Calculated formation energy, volume per atom and density of states near the Fermi level for crystals that contain nitrogen

For 7 crystals that contain nitrogen, I calculated formation energy, volume per atom and density of states near the Fermi level with LDA in VASP, and the table collects them. Unlike the other columns, the mean atomic mass follows from the formula alone.

| crystal | formation energy (eV/atom) | volume per atom (Å³) | mean atomic mass (u) | DOS within 0.2 eV of the Fermi level (states/eV per atom) |
|---|---|---|---|---|
| YSc2N3 (I4/mmm) | -2.177 | 12.04 | 36.8 | 0.0 |
| TiMoN (I4_1md) | -1.130 | 11.57 | 52.6 | 0.8 |
| Zr2HfC2N (P3m1) | -1.414 | 12.09 | 66.5 | 0.2 |
| Ru3WN4 (P-3m1) | 0.039 | 9.61 | 67.9 | 1.0 |
| ZrHf2TiN4 (Cm) | -2.179 | 10.80 | 69.0 | 0.4 |
| TaNbCN (P4/mmm) | -1.004 | 10.59 | 75.0 | 0.4 |
| TaRuCN (P4/mmm) | -0.204 | 10.10 | 77.0 | 0.6 |

Zr2HfC2N has the largest volume per atom here (12.09 Å³), and Ru3WN4 the smallest (9.61 Å³). There is a tendency for volume per atom and formation energy to move in opposite directions: where the volume per atom is larger, the formation energy is usually lower. Not every crystal follows the trend. For Zr2HfC2N the volume per atom is 12.09 Å³, larger than the 10.80 Å³ of ZrHf2TiN4, and still its formation energy (-1.414 eV/atom) is higher than that of ZrHf2TiN4 (-2.179 eV/atom).